Crystals of space group Pmn2_1 and their calculated minimum direct gaps

Calculations with GPAW at the PBE level yielded the minimum direct gaps reported below for 12 crystals of space group Pmn2_1. The mean atomic mass is not a calculated result but follows directly from the chemical formula.

\begin{tabular}{lrr}
\hline
crystal & minimum direct gap (eV) & mean atomic mass (u) \\
\hline
AlHO2 & 5.71 & 15.0 \\
ZnGeO2 & 1.97 & 42.5 \\
FeTeSe & 0.60 & 87.5 \\
CsClO3 & 5.31 & 43.3 \\
FePCl & 0.68 & 40.8 \\
TiSiO4 & 1.67 & 23.3 \\
BaCaH4 & 3.17 & 30.2 \\
TaNbS5 & 0.95 & 62.0 \\
Ga2AsP & 0.73 & 61.3 \\
HfTiNi2Sn2 & 0.42 & 96.9 \\
ZnCdTe2 & 0.75 & 108.2 \\
AuHO2 & 1.75 & 57.5 \\
\hline
\end{tabular}

- The largest minimum direct gap in the table is found for AlHO2, at 5.71 eV, and the smallest for HfTiNi2Sn2, at 0.42 eV.
- The mean atomic mass tends to decrease as the minimum direct gap increases, so that crystals whose minimum direct gap is larger mostly show a lower mean atomic mass.
- This trend does not hold for every pair, however. Of CsClO3 and TiSiO4, CsClO3 has the larger minimum direct gap (5.31 eV against 1.67 eV), yet its mean atomic mass (43.3 u) is higher than that of TiSiO4 (23.3 u).
- A further exception concerns TaNbS5 and FePCl: although TaNbS5 has the larger minimum direct gap (0.95 eV against 0.68 eV), its mean atomic mass of 62.0 u is higher than the 40.8 u found for FePCl.
- The 5 crystals that contain oxygen have a mean minimum direct gap of 3.28 eV, while the remaining ones average 1.04 eV.